In the table that follows, 10 crystals of space group P4/mmm are listed together with their density, elastic constant C13 and maximum zone-centre phonon frequency without LO shift. These values were not measured but calculated, with PET-OMat-S in UPET. The mean atomic mass was derived from the formula of each crystal rather than from the calculations.

\begin{tabular}{lrrrr}
\hline
crystal & density (g/cm³) & C13 (GPa) & max. phonon at Γ, no LO shift (cm⁻¹) & mean atomic mass (u) \\
\hline
Mn4Ni5Pt & 9.5 & 168.15 & 251.3 & 70.83 \\
AlFe2Co3 & 7.5 & 138.47 & 340.7 & 52.58 \\
Ta3Si5 & 9.3 & 128.30 & 349.3 & 85.41 \\
KYCr2O6 & 4.8 & 108.56 & 622.7 & 32.80 \\
Ta6PdPt & 16.6 & 172.45 & 178.2 & 173.40 \\
Zn4As2S & 5.3 & 28.14 & 231.4 & 63.35 \\
HgPbBi2 & 11.3 & 35.22 & 62.5 & 206.44 \\
BaTi2Sb2S & 5.7 & 31.98 & 406.9 & 84.77 \\
SrLaFe2O5 & 5.7 & 62.18 & 504.3 & 46.47 \\
Cs2GePbI6 & 4.5 & 6.75 & 110.0 & 130.71 \\
\hline
\end{tabular}

As a tendency, the density increased along with the elastic constant C13 across the table. An exception was found in AlFe2Co3 and HgPbBi2. Although the elastic constant C13 was higher for AlFe2Co3 (138.47 GPa) than for HgPbBi2 (35.22 GPa), the density of AlFe2Co3 was lower: 7.5 g/cm³ against 11.3 g/cm³. Of all the crystals listed, Ta6PdPt had the highest elastic constant C13 and Cs2GePbI6 the lowest.